### Films that contain gallium compared by band gap and electron affinity

The table below lists the band gap and electron affinity of 12 films that contain gallium. All values were calculated with PBEsol in Quantum ESPRESSO.

| crystal | crystal structure | film | band gap (eV) | electron affinity (eV) |
|---|---|---|---|---|
| AlGa2N3(10-10) | – | 8 Å, Al at the surface | 1.8 | 3.671 |
| Ga3Sb2P(11-20) | P3m1 | 4.2 Å | 1.2 | 3.849 |
| Al2GaP2N(11-20) | P3m1 | 3.6 Å | 1.8 | 3.864 |
| Ga4InSb4P(010) | Cm | 4.3 Å | 1.1 | 3.875 |
| GaAgTe2(110) | I-42d | 8.9 Å | 1.2 | 3.951 |
| VGaC2(11-20) | P6_3mc | 4.9 Å | 0.4 | 4.186 |
| Al3Ga3Sb2As3P(010) | Cm | 12.3 Å | 0.7 | 4.224 |
| AlGaInP3(010) | Imm2 | 7.9 Å | 1.1 | 4.247 |
| AlGaInN3(001) | P2_1 | 14.7 Å | 1.6 | 4.545 |
| AlGaO3(11-20) | R3c | 4.9 Å | 2.1 | 4.765 |
| AlGa2SbP2(11-20) | P3m1 | 6.0 Å | 0.2 | 4.944 |
| AlGaHgO4(11-20) | R3m | 4.7 Å | 1.8 | 4.996 |

Knowing the band gap of a crystal in this table tells you little about its electron affinity.